For 8 films with (100) faces, the work function, density of states near the Fermi level and surface energy were calculated with PBEsol using GPAW. The results are given below.

| crystal | crystal structure | film | work function (eV) | DOS within 0.2 eV of the Fermi level (states/eV per atom) | surface energy (J/m²) |
|---|---|---|---|---|---|
| CoPtSiGe(100) | P2_1 | 4.8 Å | 4.855 | 0.776 | 0.956 |
| VNi3(100) | I4/mmm | 7.0 Å | 4.851 | 1.222 | 3.038 |
| TiW(100) | Cmmm | 11.0 Å | 3.914 | 1.290 | 2.889 |
| NiSi(100) | Pnma | 10.2 Å | 4.896 | 0.432 | 2.429 |
| TiMo(100) | Cmmm | 9.4 Å | 3.758 | 1.276 | 2.714 |
| WSiGe(100) | P4/nmm | 8.1 Å | 4.868 | 0.559 | 2.529 |
| TiTaSi2(100) | Immm | 3.5 Å | 3.729 | 0.887 | 2.248 |
| TlNi2S2(100) | I4/mmm | 5.6 Å | 4.649 | 0.865 | 0.551 |

As a rule, though with exceptions, the crystals with a larger work function have a lower density of states near the Fermi level. TiW(100) and TiTaSi2(100) run against this tendency: TiW(100) has the larger work function (3.914 eV against 3.729 eV), yet its density of states near the Fermi level is higher (1.290 states/eV per atom against 0.887 states/eV per atom).